Below you will find 11 crystals of space group P2/m. Their formation energy, density and mean nearest-neighbour distance were calculated with optB86b-vdW, and VASP was the program used. Strictly speaking, the mean atomic mass is not a result of these calculations but a value that follows from the formula.

\begin{tabular}{lrrrr}
\hline
crystal & formation energy (eV/atom) & density (g/cm³) & mean nearest-neighbour distance (Å) & mean atomic mass (u) \\
\hline
TaWMo2 & -0.091 & 14.297 & 2.75 & 139 \\
FeCo2Pt & -0.033 & 12.472 & 2.57 & 92 \\
TaNbMo2 & -0.095 & 11.664 & 2.75 & 116 \\
FeCo2Pd & 0.072 & 9.624 & 2.56 & 70 \\
HfTi2MoC4 & -0.755 & 8.145 & 2.18 & 52 \\
Bi4Te4SeS & -0.322 & 7.533 & 3.05 & 146 \\
ZrTiGe2 & -0.574 & 6.684 & 2.67 & 71 \\
Ti2NbMoC4 & -0.667 & 6.624 & 2.17 & 42 \\
Si2GeSnO8 & -2.273 & 5.543 & 1.83 & 31 \\
ZrTiSi2 & -0.562 & 5.006 & 2.63 & 49 \\
Si3GeO8 & -2.601 & 4.735 & 1.80 & 24 \\
\hline
\end{tabular}

- A quick scan shows that the density ranges from 4.735 g/cm³ for Si3GeO8 up to 14.297 g/cm³ for TaWMo2.
- One trend stands out: when the mean atomic mass is higher, the density is in most cases higher too.
- Not every pair follows it. Compare Bi4Te4SeS and FeCo2Pt: the mean atomic mass of Bi4Te4SeS is 146 u, that of FeCo2Pt is 92 u, but for the density we find 7.533 g/cm³ for Bi4Te4SeS and 12.472 g/cm³ for FeCo2Pt, so the density of Bi4Te4SeS is lower.
- Since density is mean atomic mass divided by volume per atom, heavier atoms can be outweighed by a larger volume. That is what happens for Bi4Te4SeS: its volume per atom is 32.13 Å³, against 12.28 Å³ for FeCo2Pt, so it ends up less dense despite its heavier atoms.